Listed: 16 crystals of three elements, with their density and mean nearest-neighbour distance from PET-OMat-S calculations in UPET 0.3.1. The mean atomic mass is not a calculated result. It follows from the formula.

| crystal | mean atomic mass (u) | density (g/cm³) | mean nearest-neighbour distance (Å) |
|---|---|---|---|
| ErNiBi (half-Heusler) | 145.0 | 10.8 | 2.79 |
| Hf6Ga2Fe (P-62m) | 140.7 | 12.1 | 2.75 |
| ZrHf2Al (Pmm2) | 118.8 | 9.4 | 3.04 |
| NbMoAs4 (C2/m) | 81.4 | 8.1 | 2.75 |
| LaMn2Ge2 (I4/mmm) | 78.8 | 7.2 | 2.59 |
| AlSbAs2 (Pmn2_1) | 74.6 | 4.2 | 2.53 |
| LiSbSe2 (Cmme) | 71.7 | 5.1 | 2.82 |
| KTlO2 (R-3m) | 68.9 | 7.0 | 2.46 |
| ScInN2 (Pmc2_1) | 46.9 | 5.1 | 2.13 |
| Ti3Al2Ni3 (Pm) | 46.7 | 5.6 | 2.54 |
| AlGa3P4 (R3m) | 45.0 | 3.6 | 2.38 |
| GaCuO2 (Pna2_1) | 41.3 | 5.6 | 1.90 |
| Li8Te3S (Pm-3m) | 39.2 | 3.1 | 2.64 |
| Si7PbC8 (R3m) | 31.2 | 4.6 | 1.91 |
| Na3V6N11 (P4bm) | 26.4 | 3.1 | 1.92 |
| Al7BN8 (P3m1) | 19.5 | 3.2 | 1.83 |

The mean atomic mass tends to be higher where the density is higher. GaCuO2 and AlSbAs2 go against this. GaCuO2 has the higher density (5.6 g/cm³ against 4.2 g/cm³), yet its mean atomic mass is lower: 41.3 u against 74.6 u. Although the atoms of AlSbAs2 are heavier than those of GaCuO2, AlSbAs2 is less dense. Its volume per atom is 29.6 Å³, compared with 12.3 Å³ for GaCuO2, and this difference more than compensates for the greater mass. Mean density: 3.8 g/cm³ for the 3 crystals that contain nitrogen, 6.6 g/cm³ for the rest.